Ionisation energy and minimum direct gap of films with (110) faces

Listed here are the ionisation energy and minimum direct gap of 11 films with (110) faces. All values were obtained from HSE06 calculations run in VASP. The structures used were not relaxed with the present method but had been relaxed earlier with PBE.

```
crystal,crystal structure,film,ionisation energy (eV),minimum direct gap (eV)
SiGeO4(110),C222_1,5.1 Å,9.77,6.008
SiS2(110),I-42d,9.5 Å,7.50,3.542
Ba2S3(110),I4_1md,4.3 Å,4.88,2.790
ZnSe(110),–,"12 Å, Se at the surface",6.35,2.691
AgCl(110),rock salt,11.9 Å,6.74,2.566
ScAlN2(110),P4/mmm,8.7 Å,4.30,2.462
GeSe2(110),I-42d,12.8 Å,6.81,2.394
InCuSe2(110),I-42d,8.3 Å,5.71,1.493
InAs(110),zinc blende,8.7 Å,5.29,1.397
HfC(110),zinc blende,3.6 Å,4.18,1.322
Ge(110),diamond,"18.3 Å, H-capped",4.67,1.053
```

A higher ionisation energy mostly goes together with a larger minimum direct gap in this table. An exception is found for GeSe2(110) and Ba2S3(110): GeSe2(110) has the higher ionisation energy of the two (6.81 eV against 4.88 eV), yet its minimum direct gap is smaller (2.394 eV against 2.790 eV).